## Films that contain oxygen: mean nearest-neighbour distance and surface energy

The following table collects calculated mean nearest-neighbour distance and surface energy for 11 films that contain oxygen. We obtain them with PBE in GPAW.

| crystal | crystal structure | film | mean nearest-neighbour distance (Å) | surface energy (J/m²) |
|---|---|---|---|---|
| AlAuO2(10-10) | P6_3/mmc | 10.2 Å | 1.9642 | 0.835 |
| InCu3O2(0001) | R-3m | 13.1 Å | 1.9641 | 0.067 |
| MgZn2O3(010) | Imm2 | 14.7 Å | 1.9606 | 0.912 |
| CuO(101) | P4_2/mmc | 10.3 Å | 1.9101 | 0.601 |
| TeO3(100) | Pnma | 10.6 Å | 1.8985 | 1.117 |
| Mg2Ti3O8(100) | C2/m | 9.7 Å | 1.8886 | 0.613 |
| NaAlO2(010) | Pna2_1 | 10.6 Å | 1.8865 | 1.362 |
| Cd2As2O7(110) | C2/m | 16.7 Å | 1.8173 | 0.353 |
| GeO2(001) | P4_12_12 | 9.1 Å | 1.7505 | 1.423 |
| Si2SnO6(001) | C2/c | 5.1 Å | 1.6971 | 1.430 |
| SiGeO4(001) | P2_1 | 21.4 Å | 1.6729 | 1.458 |

When we move to crystals whose surface energy is higher, the mean nearest-neighbour distance mostly becomes smaller. Compare MgZn2O3(010) with Cd2As2O7(110): the surface energy is 0.912 J/m² for MgZn2O3(010) and 0.353 J/m² for Cd2As2O7(110), while the mean nearest-neighbour distance is 1.9606 Å and 1.8173 Å. So the crystal with the higher surface energy here has the larger mean nearest-neighbour distance. Of all entries, AlAuO2(10-10) has the largest mean nearest-neighbour distance, at 1.9642 Å, and SiGeO4(001) the smallest mean nearest-neighbour distance, at 1.6729 Å.